# Crystals that contain indium: transverse speed of sound, formation energy, maximum zone-centre phonon frequency without LO shift and Poisson's ratio

Calculated values (PET-OMat-S, UPET 0.3.1) of the transverse speed of sound, formation energy, maximum zone-centre phonon frequency without LO shift and Poisson's ratio are tabulated for 7 crystals that contain indium.

```
crystal,transverse speed of sound (km/s),formation energy (eV/atom),"max. phonon at Γ, no LO shift (cm⁻¹)",Poisson's ratio
Y6ScInN8 (C2/m),4.2,-1.536,557.20,0.224
Al2Ga3InN6 (P31m),4.4,-0.734,722.50,0.242
ScIn7N8 (C2/m),3.4,-0.010,533.34,0.253
Al2Ga2InN5 (R3m),4.3,-0.710,786.29,0.254
Ga3InSb4 (P3m1),2.1,-0.116,201.78,0.262
Al2In3Sb2As3 (R3m),2.3,-0.200,340.90,0.275
La2GaIn (P4/mmm),1.7,-0.538,110.22,0.322
```

A higher maximum zone-centre phonon frequency without LO shift tends to go with a higher transverse speed of sound, though not in every case. Against the tendency, the transverse speed of sound of Al2Ga2InN5 is lower than that of Al2Ga3InN6 (4.3 km/s against 4.4 km/s), although Al2Ga2InN5 has the higher maximum zone-centre phonon frequency without LO shift (786.29 cm⁻¹ against 722.50 cm⁻¹). The 4 crystals that contain nitrogen have a mean maximum zone-centre phonon frequency without LO shift of 649.83 cm⁻¹, the others one of 217.63 cm⁻¹. The maximum zone-centre phonon frequency without LO shift of Al2Ga2InN5, 786.29 cm⁻¹, is the highest maximum zone-centre phonon frequency without LO shift in the table. At the other end stands La2GaIn with 110.22 cm⁻¹.